### Crystals that contain magnesium: calculated band gap and maximum atomic spin moment

For 6 crystals that contain magnesium, we calculated the band gap and maximum atomic spin moment with PBEsol, using VASP. The results are collected in the table below. The column for the mean atomic mass is derived from the formula rather than from the calculations.

| crystal | band gap (eV) | max. spin moment of an atom (μB) | mean atomic mass (u) |
|---|---|---|---|
| MgMnO2 (P2_1/m) | 1.16 | 4.309 | 27.8 |
| MgMnW2O8 (P-1) | 1.01 | 4.294 | 47.9 |
| Mg2Mn3O8 (C2/m) | 0.71 | 2.752 | 26.3 |
| Mg2VFeO6 (P4/mmm) | 0.00 | 2.186 | 25.1 |
| MgFeGe (P-62m) | 0.00 | 1.896 | 50.9 |
| Mg3CuO4 (C2/m) | 0.00 | 0.593 | 25.1 |

The 3 crystals that contain manganese have a mean band gap of 0.96 eV, the others one of 0.00 eV. The band gap and the maximum atomic spin moment broadly rise together: a larger band gap usually goes with a larger maximum atomic spin moment.